Computed change in volume per atom, substitution energy and distance to the site's neighbours for tin-doped crystals

Here are 14 tin-doped crystals, each with its change in volume per atom, substitution energy and distance to the site's neighbours. The numbers come from calculations with r2SCAN+D3(BJ)-ATM, run in the unnamed code.

| crystal | crystal structure | defect | change in volume (%) | substitution energy (eV) | mean distance to neighbours (Å) |
|---|---|---|---|---|---|
| SrSiO3 | cubic perovskite | Sn-doped, cell of 40 atoms | 4.44 | 3.086 | 1.995 |
| Zn2PN3 | Cmc2_1 | Sn-doped, cell of 36 atoms | 4.02 | 5.011 | 2.007 |
| Na3VO4 | I-42m | Sn-doped, cell of 32 atoms | 3.02 | 7.264 | 1.952 |
| LaVO4 | P2_1/c | Sn-doped, cell of 24 atoms | 2.96 | 6.735 | 1.971 |
| ZnS | P6_3mc | Sn-doped, cell of 32 atoms | 2.55 | 4.865 | 2.555 |
| Mg2GeO4 | spinel | Sn-doped, cell of 56 atoms | 1.54 | 0.679 | 1.953 |
| Ga2Mo2C | P6_3/mmc | Sn-doped, cell of 40 atoms | 1.16 | 0.279 | 2.921 |
| Hf4CN2 | I-4m2 | Sn-doped, cell of 35 atoms | 0.97 | 3.854 | 2.453 |
| Si4GeC3 | Amm2 | Sn-doped, cell of 32 atoms | 0.95 | 2.283 | 2.432 |
| InSe | R3m | Sn-doped, cell of 28 atoms | 0.85 | 1.552 | 2.781 |
| ZnCu2SiTe4 | I-42m | Sn-doped, cell of 32 atoms | 0.01 | 1.789 | 2.585 |
| ZnGeSb2 | I-42d | Sn-doped, cell of 32 atoms | −0.10 | 0.527 | 2.620 |
| Ga6In2Sb3As5 | P3m1 | Sn-doped, cell of 48 atoms | −0.29 | 0.507 | 2.677 |
| PdBi2 | I4/mmm | Sn-doped, −1.2% biaxial strain in the (001) plane, cell of 27 atoms | −0.41 | −0.159 | 3.364 |

At the top of the substitution energy scale sits Sn-doped Na3VO4, with 7.264 eV. At the bottom sits Sn-doped PdBi2, with −0.159 eV. In most cases, the crystals with the larger distance to the site's neighbours show the lower substitution energy. The tendency does not hold for Sn-doped ZnS and Sn-doped Mg2GeO4. Of the two, Sn-doped ZnS has the larger distance to the site's neighbours, at 2.555 Å compared with 1.953 Å. But its substitution energy of 4.865 eV is higher than the 0.679 eV of Sn-doped Mg2GeO4. On average, the substitution energy is 4.441 eV for the 4 crystals that contain oxygen. For the rest, it is 2.051 eV. The distance to the site's neighbours of Sn-doped ZnS is 2.555 Å, and that of Sn-doped ZnCu2SiTe4 is 2.585 Å. These are nearly the same. The substitution energy, 4.865 eV against 1.789 eV, is clearly not.